### Volume per atom and formation energy in crystals of space group P-6m2

The values in the following table are the volume per atom and formation energy of 14 crystals of space group P-6m2. I obtained them from r2SCAN+D3(BJ)-ATM calculations carried out in the unnamed plane-wave code.

```
crystal     volume per atom (Å³)  formation energy (eV/atom)
Na2LiCuTe2                23.513                       -0.85
ThLuAl6                   19.761                       -0.41
WMoSe2S2                  19.437                       -0.86
TaMoS4                    18.907                       -1.15
Ta2SeS                    16.244                       -0.63
KSrCO3F                   15.878                       -2.64
Ti2SeS                    15.730                       -1.47
LaDyRu6B3C                13.040                       -0.37
ZnGeN2                    12.651                        0.65
ZnIn2SnO6                 12.599                       -1.64
WMoO4                     11.466                       -2.05
ZnSiN2                    11.418                        0.32
TiWO4                     11.386                       -2.37
TaMo2N3                   10.175                       -0.72
```

Knowing the volume per atom of a crystal in this table tells little about its formation energy. No crystal here exceeds the volume per atom of Na2LiCuTe2, which is 23.513 Å³, and none falls below that of TaMo2N3, which is 10.175 Å³.